For 6 point defects in crystals that contain hafnium, the maximum gap near the Fermi level and maximum atomic spin moment were calculated in SIESTA 5.4.2 at the LDA level and are listed below. The crystal structures had been relaxed with PBE+D3(BJ) before these calculations.

```
crystal    crystal structure                                     defect  max. gap near the Fermi level (eV)  max. spin moment of an atom (μB)
HfCl4                   P2/c                 Se-doped, cell of 30 atoms                               2.439                             0.722
HfTiCl8                   P2                 Nb-doped, cell of 40 atoms                               2.303                             0.631
HfNCl                   R-3m           F interstitial, cell of 25 atoms                               1.903                             0.402
ZrHfN2Cl2                R3m          Zr interstitial, cell of 25 atoms                               1.797                             1.216
HfSnS4                  P3m1                                    6.25% P                               0.615                             0.388
ZrHfS4                 P-3m1  S vacancy (site 3 of 4), cell of 35 atoms                               0.597                             0.000
```

The largest maximum gap near the Fermi level in the table belongs to Se-doped HfCl4 (2.439 eV), the smallest to the S vacancy in ZrHfS4 (0.597 eV). As a general tendency, a larger maximum atomic spin moment goes with a larger maximum gap near the Fermi level in this table. Against the tendency, the Zr interstitial in ZrHfN2Cl2 shows a larger maximum atomic spin moment than Nb-doped HfTiCl8 (1.216 μB vs. 0.631 μB), while its maximum gap near the Fermi level is smaller (1.797 eV vs. 2.303 eV).